### Calculated density and minimum direct gap, crystals of two elements

For 9 crystals of two elements, the density and minimum direct gap were calculated with r2SCAN+D3(BJ) using the unnamed plane-wave code. The results are tabulated below.

| crystal | structure | density (g/cm³) | minimum direct gap (eV) |
|---|---|---|---|
| RuS2 | Pnnm | 6.02 | 1.703 |
| CI4 | C2/c | 4.48 | 1.330 |
| SnS2 | P4_2/nmc | 3.91 | 1.446 |
| SrO2 | Cmcm | 3.87 | 3.374 |
| CBr4 | C2/c | 3.70 | 3.033 |
| Sc2S3 | C2/m | 2.95 | 1.618 |
| SeC | Pnma | 2.78 | 2.756 |
| TiO2 | P3_221 | 2.26 | 4.033 |
| CCl4 | C2/c | 2.05 | 4.700 |

A larger minimum direct gap tended to go with a lower density in this table. One case ran the other way: RuS2, with the larger minimum direct gap (1.703 eV against 1.446 eV for SnS2), had a density of 6.02 g/cm³, higher than the 3.91 g/cm³ of SnS2.

The minimum direct gap decreased steadily down the group: CCl4 4.700 eV, CBr4 3.033 eV, CI4 1.330 eV. The 3 crystals that contain sulfur had a mean minimum direct gap of 1.589 eV. The others had a mean of 3.204 eV.